The calculations cover 9 point defects in crystals that contain titanium. They were run with PBE+D3(BJ) in VASP. The table collects the resulting maximum shift of a host atom, defect formation energy and maximum atomic spin moment.

| crystal | crystal structure | defect | max. shift of a host atom (Å) | defect formation energy (eV) | max. spin moment of an atom (μB) |
|---|---|---|---|---|---|
| ZrTiBr3Cl3 | P31m | Br vacancy, cell of 23 atoms | 0.388 | 3.53 | 0.80 |
| TiSnSe4 | P3m1 | Sn interstitial, cell of 25 atoms | 0.270 | 0.32 | 0.06 |
| TiVI6 | P-31m | H interstitial, cell of 25 atoms | 0.234 | 0.93 | 2.12 |
| Ti2Sn2SeS7 | P3m1 | Ti vacancy (next to 6 S), cell of 35 atoms | 0.760 | 5.35 | 0.00 |
| TiCl3 | P6_3/mcm | Cl interstitial, cell of 25 atoms | 1.897 | 2.54 | 0.00 |
| TiWTe2S2 | P-6m2 | S-on-W antisite, cell of 24 atoms | 0.287 | 1.51 | 0.30 |
| TiMoTeS3 | P3m1 | S vacancy (site 2 of 3), cell of 23 atoms | 0.768 | 1.75 | 0.00 |
| Hf2TiS6 | P-3m1 | S vacancy (site 2 of 3), cell of 35 atoms | 0.271 | 2.61 | 0.51 |
| TiSnS4 | P-3m1 | S vacancy (next to 3 Ti), cell of 23 atoms | 0.276 | 2.57 | 0.49 |

A larger maximum shift of a host atom usually means a smaller maximum atomic spin moment in this table. The link is a tendency, not an exact one. An exception appears with the Br vacancy in ZrTiBr3Cl3 and the Sn interstitial in TiSnSe4. Of the two, the Br vacancy in ZrTiBr3Cl3 has the larger maximum shift of a host atom: 0.388 Å versus 0.270 Å. Its maximum atomic spin moment, however, is larger: 0.80 μB versus 0.06 μB.

Two conventions apply. The defects are neutral. Their energies refer to exchange of atoms with the pure elements.